Calculations with PBE+U in SIESTA gave the density and volume per atom of the 10 crystals that contain oxygen shown below. The mean atomic mass follows directly from each formula and is not a calculated quantity.

| crystal | structure | mean atomic mass (u) | density (g/cm³) | volume per atom (Å³) |
|---|---|---|---|---|
| SnO2 | P4_2/nmc | 50 | 6.879 | 12.127 |
| TiRuO3 | Cc | 39 | 6.165 | 10.608 |
| Ba3HfO5 | I4/mcm | 74 | 6.445 | 19.193 |
| Hf2TiPb3O9 | P3m1 | 78 | 9.217 | 14.057 |
| TaSbO5 | C2/m | 55 | 6.288 | 14.438 |
| Li8HfO6 | R-3 | 22 | 3.974 | 9.192 |
| TiGeO4 | Cmmm | 31 | 4.875 | 10.474 |
| Ga2InCuO4 | P-6m2 | 48 | 6.360 | 12.461 |
| LiInW2O8 | P2 | 51 | 7.049 | 12.121 |
| ZrHf2TiO8 | P-42m | 52 | 7.799 | 11.073 |

The highest density in the table belongs to Hf2TiPb3O9 (9.217 g/cm³), the lowest to Li8HfO6 (3.974 g/cm³). Crystals with a higher mean atomic mass tend to have a higher density as well. The trend does not hold for TaSbO5 against SnO2. Although TaSbO5 has a higher mean atomic mass, 55 u compared with 50 u, its density of 6.288 g/cm³ is lower than the 6.879 g/cm³ of SnO2. The lower density of TaSbO5 follows from the room its atoms occupy, 14.438 Å³ per atom against 12.127 Å³ for SnO2. This outweighs their greater mass, since density is mean atomic mass divided by volume per atom. Likewise, the mean atomic mass of Ba3HfO5 is higher than that of LiInW2O8 (74 u against 51 u), but its density, at 6.445 g/cm³, is lower than that of LiInW2O8 (7.049 g/cm³). Density is the mean atomic mass over the volume per atom. The atoms of Ba3HfO5 are heavier, but its volume per atom, 19.193 Å³, exceeds that of LiInW2O8, 12.121 Å³, by enough to make Ba3HfO5 the less dense crystal. These calculations leave open whether every crystal listed can be made. Some are known only on paper.